### Calculated lattice parameter a and minimum direct gap for crystals of space group Pn-3m

The table covers 14 crystals of space group Pn-3m. Its columns give the lattice parameter a and minimum direct gap, computed with r2SCAN in GPAW 26.7.0. Unlike the other values, the mean atomic mass is simply worked out from the formula.

```
crystal  mean atomic mass (u)  a (Å)  minimum direct gap (eV)
Ag2O                    77.25  4.761                    0.234
Cu2O                    47.70  4.264                    0.770
Mg3Sb2                  63.29  6.614                    0.873
Mg3As2                  44.55  6.167                    1.360
Mg3P2                   26.97  5.993                    1.535
Cu2S                    53.05  4.910                    1.669
Ag2Se                   98.24  5.652                    1.706
Na2Se                   41.65  6.252                    1.853
Ag2S                    82.60  5.394                    1.899
Cu2Se                   68.69  5.175                    1.929
Au2Se                  157.64  5.555                    2.011
Au2S                   142.00  5.305                    2.392
Li2Se                   30.95  5.513                    3.182
Li2S                    15.31  5.239                    3.588
```

Knowing the minimum direct gap of a crystal here does not help to guess its lattice parameter a. Going down a group gives no steady trend here: Ag2O 0.234 eV, Ag2S 1.899 eV, Ag2Se 1.706 eV. The minimum direct gap does not rise or fall all the way.